The density of states near the Fermi level and mean nearest-neighbour distance of crystals of three elements, as calculated

The following table holds calculated values of the density of states near the Fermi level and mean nearest-neighbour distance for 13 crystals of three elements. The calculations were done with PBE in CP2K.

| crystal | structure | DOS within 0.2 eV of the Fermi level (states/eV per atom) | mean nearest-neighbour distance (Å) |
|---|---|---|---|
| V2AlC | P6_3/mmc | 0.573 | 2.20 |
| TaNbN2 | Pmma | 0.188 | 2.21 |
| ZnBiF6 | R-3 | 0.270 | 2.05 |
| MoSiAs | P4/nmm | 0.595 | 2.58 |
| NiPtGe | I-4m2 | 0.334 | 2.49 |
| AgAuPt2 | P2/m | 0.521 | 2.83 |
| ZrVSi | P4/nmm | 0.499 | 2.62 |
| Al4SiC2 | R3m | 0.417 | 2.13 |
| TiVMn | Imma | 0.606 | 2.55 |
| Ta2NbP3 | P-6 | 0.402 | 2.44 |
| Zr4AlSn | P-6m2 | 0.841 | 2.91 |
| Ti2CuPt | P4mm | 0.675 | 2.64 |
| TiNbMo2 | Imm2 | 0.873 | 2.72 |

Of all crystals listed, TiNbMo2 has the highest density of states near the Fermi level, at 0.873 states/eV per atom, and TaNbN2 the lowest, at 0.188 states/eV per atom. The mean nearest-neighbour distance and the density of states near the Fermi level broadly rise together: the crystals with a larger mean nearest-neighbour distance mostly have a higher density of states near the Fermi level. This does not hold for NiPtGe and V2AlC. The mean nearest-neighbour distance of NiPtGe is larger (2.49 Å against 2.20 Å), but its density of states near the Fermi level is lower, at 0.334 states/eV per atom against 0.573 states/eV per atom.